# Crystals of three elements compared by densities of states near the Fermi level

We calculate the densities of states near the Fermi level of 9 crystals of three elements with PBEsol in FLEUR and collect the values in the table below. Unlike the other columns, the mean atomic mass follows directly from the formula.

| crystal | structure | mean atomic mass (u) | DOS within 0.2 eV of the Fermi level (states/eV per atom) |
|---|---|---|---|
| CrFeB8 | P2/m | 19.4 | 0.2 |
| ZnNiCu2 | P4/mmm | 62.8 | 0.3 |
| In2AgSn2 | I4/mmm | 115.0 | 0.4 |
| Al5CoNi4 | P4/mmm | 42.9 | 0.5 |
| VPbS3 | cubic perovskite | 70.9 | 0.7 |
| Ru3Mo3P2 | Pm | 81.6 | 0.7 |
| Nb5Cr4W | P4/mmm | 85.6 | 0.9 |
| Hf4Sb4C | I4/mmm | 134.8 | 0.9 |
| Ta3Nb3Sn2 | R32 | 132.4 | 1.3 |

Of all entries, Ta3Nb3Sn2 reaches the highest density of states near the Fermi level (1.3 states/eV per atom), while CrFeB8 stays at the lowest (0.2 states/eV per atom). Crystals with a higher density of states near the Fermi level mostly have a higher mean atomic mass as well. VPbS3 breaks the pattern relative to In2AgSn2. Its density of states near the Fermi level is higher (0.7 states/eV per atom against 0.4 states/eV per atom), and still its mean atomic mass is lower (70.9 u against 115.0 u).